Electronic permittivity and elastic constant C33 of crystals that contain lithium

We consider 14 crystals that contain lithium. Their electronic permittivity and elastic constant C33 were calculated at the PBEsol level with the unnamed plane-wave code and are listed in the table.

| crystal | structure | electronic relative permittivity | C33 (GPa) |
|---|---|---|---|
| LiTaO2 | P6_3/mmc | 7.71 | 254.8 |
| LiAlTe2 | I-42d | 6.29 | 40.7 |
| LiGaSe2 | I-42d | 6.00 | 53.1 |
| LiTaCu2Se4 | P-42m | 5.77 | 33.4 |
| LiGaSnS4 | I-4 | 5.63 | 46.5 |
| LiBS2 | I-42d | 5.58 | 83.3 |
| Li2TaNbO6 | R3 | 5.32 | 252.4 |
| LiTaCu2S4 | P-42m | 5.00 | 37.5 |
| LiPbBO4 | I-4 | 4.62 | 92.9 |
| LiAlS2 | I-42d | 4.40 | 62.9 |
| Cs2LiGaH6 | P-3m1 | 4.01 | 67.4 |
| LiAgB2O4 | I-4 | 3.75 | 254.6 |
| LiYO2 | P6_3/mmc | 3.47 | 223.1 |
| Li3TaSe3S | R3m | 3.37 | 14.9 |

The electronic permittivity ranges from 3.37 for Li3TaSe3S to 7.71 for LiTaO2. For these crystals, knowing the elastic constant C33 says little about the electronic permittivity. With almost equal elastic constants C33 (254.8 GPa for LiTaO2, 254.6 GPa for LiAgB2O4), the two crystals still differ distinctly in electronic permittivity: 7.71 against 3.75.